Listed below are the gap between filled and empty levels and maximum atomic spin moment of 8 point defects in crystals that contain chlorine, as obtained from calculations at the rVV10 level with VASP 6.6.1.

| crystal | crystal structure | defect | gap between filled and empty levels (eV) | max. spin moment of an atom (μB) |
|---|---|---|---|---|
| CrCl3 | R-3 | Co-doped, cell of 32 atoms | 1.22 | 2.782 |
| MoCl3 | C2/m | Mo vacancy, cell of 31 atoms | 0.07 | 1.684 |
| PaCl5 | C2/c | 16.7% Hf | 0.17 | 0.365 |
| MgCl2 | CdI2 type | Mg vacancy, +1% biaxial strain in the (0001) plane, cell of 26 atoms | 0.00 | 0.217 |
| VClO | Pmmn | Cl vacancy, +1.5% biaxial strain in the (001) plane, cell of 23 atoms | 0.00 | 2.054 |
| FeClO | P2/c | Se-doped, cell of 36 atoms | 0.00 | 3.644 |
| Ag2ReCl6 | R-3 | Ag-on-Re antisite, cell of 36 atoms | 0.00 | 1.712 |
| MnCl2 | R-3m | Se-doped, cell of 36 atoms | 0.04 | 4.418 |

For the crystals listed, gap between filled and empty levels and maximum atomic spin moment appear to be unrelated, at least in any clear way.